## Calculated gap between filled and empty levels and distance to the site's neighbours, point defects in crystals that contain bromine

Below: gap between filled and empty levels and distance to the site's neighbours for 9 point defects in crystals that contain bromine, as calculated with r2SCAN in GPAW 26.7.0.

```
crystal    crystal structure                      defect  gap between filled and empty levels (eV)  mean distance to neighbours (Å)
Mg2VBr6                P-31m                    16.7% Se                                       0.6                            2.553
Zn2PBr                  P3m1  Te-doped, cell of 36 atoms                                       0.0                            2.614
Rb2SnBr6               Fm-3m  Pb-doped, cell of 36 atoms                                       1.1                            2.708
LiBr                wurtzite  Na-doped, cell of 36 atoms                                       5.5                            2.779
Y2CdP2Br2                R3m                      25% Se                                       0.0                            2.856
KBrO3                    R3m                      25% Ba                                       0.0                            2.945
BaBrF                 P4/nmm  Se-doped, cell of 24 atoms                                       0.8                            3.412
SrBrF                 P4/nmm  Te-doped, cell of 24 atoms                                       0.0                            3.531
RbBr               rock salt   I-doped, cell of 32 atoms                                       4.7                            3.574
```

No clear tendency linked the gap between filled and empty levels to the distance to the site's neighbours among these crystals.